## Calculated values of density and shear modulus for crystals of space group P6_3/mmc

The table lists the density and shear modulus of 9 crystals of space group P6_3/mmc, which we calculate with SevenNet-l3i5 in SevenNet.

```
crystal,density (g/cm³),shear modulus (GPa)
Al,2.7,16.83
ScN,3.6,53.50
MgScGe,4.0,18.07
Ge,5.0,26.01
ScZn2InO5,5.3,48.37
MnSbO3,5.5,43.04
TiMoN2,7.1,89.66
HfMo2N3,10.4,92.85
MnPtGe,11.7,13.64
```

The density is highest for MnPtGe, at 11.7 g/cm³, and lowest for Al, at 2.7 g/cm³. The density does not follow the shear modulus in any clear way in this set.